Below are the formation energy and density of states near the Fermi level of 21 crystals that contain mercury. We calculated them with PBEsol, using VASP 6.6.1.

| crystal | structure | formation energy (eV/atom) | DOS within 0.2 eV of the Fermi level (states/eV per atom) |
|---|---|---|---|
| Hg2P3 | C2/m | 0.08 | 0.159 |
| Mn2Ni4HgSi | R-3m | −0.17 | 0.627 |
| Sr5AlHg4 | P4/mmm | −0.49 | 0.617 |
| HgPbF3 | R3c | −1.64 | 0.554 |
| CrHg6 | Fm-3m | 0.20 | 0.546 |
| ZrHgH6 | R-3m | 0.06 | 0.194 |
| Hg2Pd | P4/mmm | −0.18 | 0.375 |
| HgSe | rock salt | −0.11 | 0.515 |
| Hg3AsP | P-6m2 | 0.24 | 0.291 |
| Y3Hf3CoHg2 | Amm2 | −0.26 | 1.268 |
| CdHg3Te3Se | P4/mmm | −0.12 | 0.511 |
| Sr2AlCdHg4 | R-3m | −0.38 | 0.434 |
| InHgS2 | P6_3/mmc | −0.33 | 0.258 |
| HgRuAs2 | R3m | 0.31 | 0.813 |
| AuHg | NiAs type | 0.01 | 0.242 |
| Hg2GeSnSb3P | P1 | 0.07 | 0.059 |
| FeHgPb2O4 | P4/mmm | −0.96 | 0.316 |
| LiHg3O2 | R-3m | −0.38 | 0.240 |
| NaHgSb | P4/nmm | −0.22 | 0.263 |
| HgPtSn | half-Heusler | −0.27 | 0.458 |
| Hg2AsCl | R3m | −0.14 | 0.165 |

Of all the crystals here, HgRuAs2 has the highest formation energy: 0.31 eV/atom. At the other end sits HgPbF3, with −1.64 eV/atom. There is no clear link between formation energy and density of states near the Fermi level in this table. Split the table in two. The 3 crystals that contain arsenic have a mean formation energy of 0.14 eV/atom. The others have a mean of −0.28 eV/atom.

Calculations like these do not tell us whether every crystal here can be made. Some exist only on paper.